Calculations with PBEsol in VASP supplied the birefringence, lattice thermal conductivity at 300 K and density shown below for 6 crystals of space group I4_1/amd that contain oxygen.

| crystal | birefringence, extraordinary less ordinary index | lattice thermal conductivity at 300 K (W/(m K)) | density (g/cm³) |
|---|---|---|---|
| YVO4 | 0.2099 | 8.33 | 4.290 |
| ZrSiO4 | 0.0536 | 20.33 | 4.644 |
| ZrO2 | -0.0482 | 11.47 | 4.796 |
| BiVO4 | 0.3672 | 2.39 | 6.290 |
| SiO2 | 0.0194 | 84.89 | 3.844 |
| HfTiO4 | 0.2046 | 2.28 | 6.714 |

The density is highest for HfTiO4 and lowest for SiO2, the two values being 6.714 g/cm³ and 3.844 g/cm³. As a rule, though not without exceptions, the crystals whose density is higher have the lower lattice thermal conductivity at 300 K. Compared with YVO4, ZrSiO4 has the higher density (4.644 g/cm³ against 4.290 g/cm³) and yet the higher lattice thermal conductivity at 300 K (20.33 W/(m K) against 8.33 W/(m K)).